Table of mean nearest-neighbour distance, minimum direct gap and maximum zone-centre phonon frequency without LO shift for crystals of three elements

In this exercise we work with 8 crystals of three elements, whose mean nearest-neighbour distance, minimum direct gap and maximum zone-centre phonon frequency without LO shift were computed at the vdW-DF3-opt2 level in Quantum ESPRESSO 7.5.

```
crystal   structure  mean nearest-neighbour distance (Å)  minimum direct gap (eV)  max. phonon at Γ, no LO shift (cm⁻¹)
AlGeTe3       P-31m                               2.6146                     0.95                                283.46
MgAl2Se4       R-3m                               2.4103                     1.02                                461.74
MgSc2Se4       R-3m                               2.5469                     1.85                                349.61
Cd2SiO4      I4/mmm                               1.9338                     1.93                                791.13
SiPb2O4      I4/mmm                               2.0413                     2.14                                634.78
MgZnS2        P-4m2                               2.3731                     2.49                                349.84
Zn2BeS3        Imm2                               2.1801                     2.79                                539.47
Sr2SiO4      I4/mmm                               2.0281                     4.62                                611.67
```

If the rows are compared pairwise, the one with the larger mean nearest-neighbour distance usually has the lower maximum zone-centre phonon frequency without LO shift. Compare MgAl2Se4 with MgZnS2. With 2.4103 Å against 2.3731 Å, MgAl2Se4 has the larger mean nearest-neighbour distance, and still its maximum zone-centre phonon frequency without LO shift is higher: 461.74 cm⁻¹ against 349.84 cm⁻¹.